Calculated density of states near the Fermi level, density, formation energy and bulk modulus of crystals that contain zirconium

For each of 9 crystals that contain zirconium, the table shows the density of states near the Fermi level, density, formation energy and bulk modulus. These are calculated values (HSE06, the unnamed code). Some of these crystals exist only on paper. Whether the others can all be made is not something these calculations show.

```
crystal              DOS within 0.2 eV of the Fermi level (states/eV per atom)  density (g/cm³)  formation energy (eV/atom)  bulk modulus (GPa)
Zr3HfCN3 (Pm-3m)                                                         0.233            8.729                     -1.6620              269.53
ZrSn2 (Cmcm)                                                             0.280            7.967                     -0.4524               92.35
Zr3Al3Cu2Rh (P-62m)                                                      0.508            6.407                     -0.6643              135.74
ZrTaCo4Si4 (Cmmm)                                                        0.290            8.115                     -0.5136              223.77
Zr3VC4 (Cmmm)                                                            0.232            6.556                     -0.7851              254.40
ZrTaSi (P4/nmm)                                                          0.340            9.204                     -0.8079              169.07
ZrPtGe2 (P4/nmm)                                                         0.409           10.410                     -0.7273              137.44
ZrPb2 (Cmcm)                                                             0.290           11.165                     -0.1402               79.78
Zr3Al3Cu2Pd (P-62m)                                                      0.376            6.407                     -0.6290              134.19
```

By bulk modulus, Zr3HfCN3 comes out on top with 269.53 GPa and ZrPb2 at the bottom with 79.78 GPa. On the whole, the formation energy drops as the bulk modulus rises, though not in every case. The tendency does not hold for ZrTaCo4Si4 and Zr3Al3Cu2Rh. With 223.77 GPa, ZrTaCo4Si4 has a higher bulk modulus than Zr3Al3Cu2Rh (135.74 GPa), while its formation energy, -0.5136 eV/atom, is higher than that of Zr3Al3Cu2Rh (-0.6643 eV/atom).